## Computed values for crystals of space group C2/m: Poisson's ratio and minimum optical phonon frequency

The following table contains the Poisson's ratio and minimum optical phonon frequency of 12 crystals of space group C2/m. None of the values are measured. They were obtained from calculations with PET-OMAD-S in UPET 0.3.1.

```
crystal     Poisson's ratio  min. optical phonon at Γ (cm⁻¹)
Cd2Pb3Te5             0.317                               32
Na6ZnGe2              0.297                               50
Pb10SeS9              0.296                               24
Zn4TeSe2S             0.286                              -40
Ta2NbC3               0.284                               80
YScIn2N4              0.278                              121
Sc2Ga2InN5            0.265                               97
Nb8CN7                0.260                              182
TaP2                  0.240                              132
Zr3MoC4               0.235                              135
Hf4TiN5               0.234                              107
Sc5InN6               0.221                              126
```

A higher minimum optical phonon frequency usually goes together with a lower Poisson's ratio in this table. The comparison of Nb8CN7 with Hf4TiN5 runs against this pattern. Although Nb8CN7 has a higher minimum optical phonon frequency (182 cm⁻¹ versus 107 cm⁻¹), its Poisson's ratio of 0.260 is higher than that of Hf4TiN5 (0.234). The highest minimum optical phonon frequency in the table belongs to Nb8CN7 (182 cm⁻¹), while Zn4TeSe2S has the lowest (-40 cm⁻¹). Imaginary phonon frequencies are listed in the table as negative numbers. Where such a value appears, the structure is not stable in the form given.